# Crystals that contain oxygen: effective electron masses

Below are the effective electron masses of 6 crystals that contain oxygen, as calculated using mBJ in VASP. All structures were first relaxed at the PBE level. Unlike the other columns, the mean atomic mass is fixed by the formula and not calculated.

\begin{tabular}{lrrr}
\hline
crystal & structure & electron mass (mₑ) & mean atomic mass (u) \\
\hline
LiMnAsO4 & I-4 & 0.655 & 29 \\
SiAs2O5 & Cmc2\_1 & 0.744 & 32 \\
Mg2ZnCdO4 & P4/mmm & 0.316 & 36 \\
MnGeO4 & Cmmm & 0.744 & 32 \\
SnPbO3 & cubic perovskite & 0.305 & 75 \\
MgZnSn2O6 & R3 & 0.344 & 42 \\
\hline
\end{tabular}

On the whole, crystals with a higher mean atomic mass have a smaller effective electron mass. This does not hold for every pair. SiAs2O5 has the higher mean atomic mass (32 u against 29 u for LiMnAsO4), yet its effective electron mass is larger: 0.744 mₑ against 0.655 mₑ.